The volume per atom and density of crystals that contain scandium

We calculated the volume per atom and density of 12 crystals that contain scandium. The method was PBE, and the program was VASP. The results fill the table below. No calculation went into the mean atomic mass. The formula determines it.

| crystal | structure | volume per atom (Å³) | density (g/cm³) | mean atomic mass (u) |
|---|---|---|---|---|
| ScS | zinc blende | 23.95 | 2.7 | 38.51 |
| Sc2H | Pmna | 17.27 | 2.9 | 30.31 |
| ScAlSbP3 | P-6m2 | 20.58 | 3.9 | 47.77 |
| Sc2As3Se3 | Cmmm | 27.00 | 4.2 | 68.95 |
| Sc2GeTe2 | I4/mmm | 30.60 | 4.5 | 83.55 |
| Sc2Ru | antifluorite | 21.39 | 4.9 | 63.66 |
| ScGa4 | P4/mmm | 20.51 | 5.2 | 64.77 |
| ScAs4 | Cmmm | 21.68 | 5.3 | 68.93 |
| Sc2TiTe3 | P-3m1 | 24.62 | 5.9 | 86.76 |
| Sc3Re | P6/mmm | 20.29 | 6.6 | 80.27 |
| ScHf2 | P6/mmm | 22.43 | 9.9 | 133.98 |
| ScTa3F | P4mm | 18.45 | 10.9 | 121.36 |

ScTa3F has the highest density in the table, at 10.9 g/cm³. ScS has the lowest, at 2.7 g/cm³. Sort the crystals by mean atomic mass, and the density mostly climbs along with it.

The tendency does not hold for Sc2GeTe2 and ScAs4. With 83.55 u against 68.93 u, Sc2GeTe2 has the higher mean atomic mass, but with 4.5 g/cm³ against 5.3 g/cm³, its density is lower. More room per atom explains the result. At 30.60 Å³, the atoms of Sc2GeTe2 have more space than those of ScAs4, at 21.68 Å³. This outweighs their greater mass and makes Sc2GeTe2 the less dense crystal.